We calculated extinction coefficient at 193 nm and volume per atom for 9 crystals that contain mercury. The method was r2SCAN. The program was VASP 6.6.1. The results are listed below. Mean atomic masses were not calculated by the method. They are taken from the formula.

| crystal | mean atomic mass (u) | extinction coefficient at 193 nm | volume per atom (Å³) |
|---|---|---|---|
| Cu2HgGeTe3S (Cm) | 101.90 | 2.003 | 26.31 |
| Cd3HgS4 (Pm-3m) | 83.26 | 1.823 | 20.56 |
| CdHgS2 (P4/mmm) | 94.28 | 1.675 | 20.76 |
| Ag2HgSnSe2S2 (Fmm2) | 94.64 | 1.671 | 26.40 |
| HgSnSe (Cmme) | 132.76 | 1.607 | 27.74 |
| CdHgSn2Se2 (Pmma) | 118.06 | 1.569 | 26.93 |
| HgSe (P6_3/mmc) | 139.78 | 1.540 | 29.45 |
| CdHg3S4 (Pm-3m) | 105.30 | 1.524 | 20.96 |
| HgPbSe (P4/nmm) | 162.25 | 1.483 | 29.10 |

The extinction coefficient at 193 nm ranges from 1.483 for HgPbSe to 2.003 for Cu2HgGeTe3S. Where the extinction coefficient at 193 nm is higher, the mean atomic mass is usually lower. Cu2HgGeTe3S and CdHgS2 run against this tendency. The extinction coefficient at 193 nm of Cu2HgGeTe3S is higher, at 2.003 against 1.675. Yet its mean atomic mass is higher, at 101.90 u against 94.28 u. For the 5 crystals that contain sulfur, the extinction coefficient at 193 nm averages 1.739. For all others it averages 1.550. HgSe and CdHg3S4 have nearly the same extinction coefficient at 193 nm, 1.540 and 1.524. Their mean atomic masses differ clearly, at 139.78 u and 105.30 u. Not every crystal listed here is known to be synthesizable. Some are hypothetical.